Crystals that contain nitrogen: calculated formation energy, Grüneisen parameter and elastic constant C44

We report the formation energy, Grüneisen parameter and elastic constant C44 of 6 crystals that contain nitrogen. All values were obtained from PBEsol calculations performed with VASP.

| crystal | structure | formation energy (eV/atom) | Grüneisen parameter at 300 K | C44 (GPa) |
|---|---|---|---|---|
| YSc2InN4 | R-3m | -1.436 | 1.9 | 105.33 |
| YScGaN3 | P3m1 | -1.305 | 2.2 | 79.17 |
| YScInN3 | P3m1 | -1.243 | 1.9 | 89.67 |
| B3PN2 | I-4m2 | -0.620 | 0.9 | 294.34 |
| Al3P2N | P3m1 | -0.589 | 0.9 | 41.91 |
| GaInN2 | P-4m2 | -0.274 | 0.8 | 104.94 |

The data indicate an inverse tendency: where the Grüneisen parameter is larger, the formation energy is mostly lower. One departure from the trend concerns YScGaN3 and YSc2InN4: the Grüneisen parameter of YScGaN3 is larger (2.2 versus 1.9), yet its formation energy (-1.305 eV/atom) is higher than that of YSc2InN4 (-1.436 eV/atom). The highest formation energy in the table, -0.274 eV/atom, belongs to GaInN2, and the lowest, -1.436 eV/atom, to YSc2InN4.